Below are 8 crystals of space group R3m with their mean nearest-neighbour distance, formation energy and density, calculated with r2SCAN using the unnamed plane-wave code.

```
crystal,mean nearest-neighbour distance (Å),formation energy (eV/atom),density (g/cm³)
Si4SnC5,1.90,-0.02,4.234
TiWPC,2.23,-0.58,8.957
GaMo2C,2.27,-0.15,8.644
SiGe2Pb,2.48,0.22,6.023
Ga2In2SbAs3,2.55,-0.31,5.463
HgPbAsBr,2.67,-0.27,6.370
ZnCd4Te4Se,2.73,-0.59,5.632
Mg2Cd2HgTe5,2.82,-0.69,5.320
```

The range of density runs from 4.234 g/cm³ for Si4SnC5 up to 8.957 g/cm³ for TiWPC. The density does not follow the mean nearest-neighbour distance in any clear way.